Calculations with r2SCAN in VASP give the band gaps listed below for 12 crystals that contain bromine. The mean atomic mass is not a result of the calculations, but follows directly from the formula.

```
crystal          structure  band gap (eV)  mean atomic mass (u)
CaBr               WC type            0.0                    60
HBr                 Cmc2_1            5.3                    40
TlBr3           Cu3Au type            0.0                   111
NaGeBr3   cubic perovskite            0.5                    67
BaTlBr3   cubic perovskite            3.4                   116
MnBr3            ReO3 type            0.0                    74
K2TeBr6              Fm-3m            2.1                    76
CsBr             rock salt            4.9                   106
LuBr              wurtzite            0.0                   127
CsPbI2Br            P4/mmm            1.8                   135
Tl2Br3               P-3m1            0.0                   130
HBr                   Fmmm            1.5                    40
```

Knowing the band gap of a crystal in this table gives no clear indication of its mean atomic mass.